## Elastic constant C33, Poisson's ratio and elastic constant C44 for crystals of three elements

The elastic constant C33, Poisson's ratio and elastic constant C44 of 17 crystals of three elements in this table come from PBEsol+D3 calculations in SIESTA.

| crystal | structure | C33 (GPa) | Poisson's ratio | C44 (GPa) |
|---|---|---|---|---|
| GaIn3Te4 | P3m1 | 27.79 | 0.260 | 10.0 |
| Rb4HCl3 | P4/mmm | 35.50 | 0.278 | 4.8 |
| Al2TeSe | R3m | 41.74 | 0.262 | 10.8 |
| In2TeSe | R3m | 45.54 | 0.290 | 13.2 |
| Mg3Te2S | I-4m2 | 48.60 | 0.378 | 18.1 |
| In2TeSe | P6_3mc | 51.42 | 0.293 | 11.2 |
| Al2SeS | P6_3mc | 51.45 | 0.260 | 11.8 |
| ZnSnSe2 | R3m | 63.01 | 0.320 | 10.7 |
| ZnCdTe2 | R3m | 85.44 | 0.352 | 15.7 |
| ZnCdSe2 | R3m | 103.11 | 0.380 | 13.3 |
| CdZnS2 | R3m | 131.45 | 0.362 | 20.9 |
| SrCaS2 | P4/mmm | 137.15 | 0.229 | 28.6 |
| Zn4TeS3 | P3m1 | 143.73 | 0.349 | 19.8 |
| Mg3H4O5 | P-3m1 | 158.08 | 0.248 | 28.9 |
| MgBe2P2 | P-3m1 | 199.34 | 0.244 | 43.7 |
| CuAsN2 | I-42d | 208.88 | 0.340 | 77.0 |
| MgBe2N2 | P-3m1 | 456.49 | 0.140 | 194.7 |

ZnCdSe2 has the highest Poisson's ratio in the table, 0.380, and MgBe2N2 the lowest, 0.140. Sorting by the elastic constant C44 leaves the Poisson's ratio without a clear pattern. The 3 crystals that contain cadmium have a mean Poisson's ratio of 0.365, the others one of 0.278.